The mean nearest-neighbour distance, formation energy and density shown for these 9 crystals of three elements are calculated values, obtained with r2SCAN+SOC in the unnamed code. One column stands apart: the mean atomic mass follows from the composition, not from the calculations.

| crystal | structure | mean atomic mass (u) | mean nearest-neighbour distance (Å) | formation energy (eV/atom) | density (g/cm³) |
|---|---|---|---|---|---|
| TaNbBi2 | Cm | 172.95 | 2.8678 | 0.4430 | 12.5 |
| Ta2CdMo | Heusler | 142.56 | 2.8422 | 0.2400 | 13.4 |
| CuAuSn | I4/mmm | 126.41 | 2.6774 | −0.0719 | 11.7 |
| GaAuS2 | I-42d | 82.70 | 2.3465 | −0.4541 | 6.5 |
| Sn2TeS3 | R-3m | 76.87 | 2.6479 | −0.3896 | 4.8 |
| Al3Cu2Sn | Fmm2 | 54.46 | 2.5808 | −0.0318 | 5.7 |
| Ga4PN3 | Pm-3m | 43.99 | 2.2521 | 0.2653 | 6.4 |
| Ti4CN2 | I4/mmm | 33.07 | 2.0779 | −1.4825 | 5.0 |
| YAl2N3 | P2_1/m | 30.82 | 2.0198 | −1.3977 | 4.7 |

No other crystal in the table reaches the mean nearest-neighbour distance of TaNbBi2, 2.8678 Å, and none falls below that of YAl2N3, 2.0198 Å. A larger mean nearest-neighbour distance generally goes with a higher mean atomic mass here, although individual crystals may not follow it. The rule does not hold for every pair. Sn2TeS3 has a larger mean nearest-neighbour distance than GaAuS2 (2.6479 Å against 2.3465 Å), yet a lower mean atomic mass (76.87 u against 82.70 u).